# Calculated density and minimum direct gap for crystals that contain oxygen

Using VASP 6.6.1 at the PBEsol level, we computed the density and minimum direct gap of 14 crystals that contain oxygen. The table collects these results. Mind that the mean atomic mass was not calculated in the same sense as the other columns: it is fixed by the chemical formula.

```
crystal	structure	density (g/cm³)	minimum direct gap (eV)	mean atomic mass (u)
ZrHf3O8	I-42m	9.610	4.36	62.89
Sr2HfSnO6	P4/m	7.052	3.95	56.84
LaGaO3	R-3c	7.283	3.83	51.33
Ti3GeO8	P312	2.061	3.53	28.69
Zr3SnO8	Amm2	6.407	3.10	43.36
Hf2GeSnO8	Cm	6.941	2.80	56.36
KIO4	I4_1/a	3.720	2.33	38.33
Ba2MgO3	P-3m1	5.800	2.29	57.83
TaPb2PO6	Amm2	8.463	1.72	72.23
Bi2O3	P-42_1c	9.237	1.38	93.19
ZrTiSi2O8	Immm	4.605	1.29	26.94
Al3InCd2O8	Cm	5.695	1.25	39.18
AuSn2AsO6	Pmm2	7.650	0.64	60.53
Ag2O3	Fdd2	7.105	0.62	52.75
```

Sorting the crystals by density does not bring any order into the minimum direct gap. The minimum direct gap ranges from 0.62 eV for Ag2O3 to 4.36 eV for ZrHf3O8. Keep in mind that these calculations say nothing about whether every one of these crystals can actually be made. Some are known only from calculations.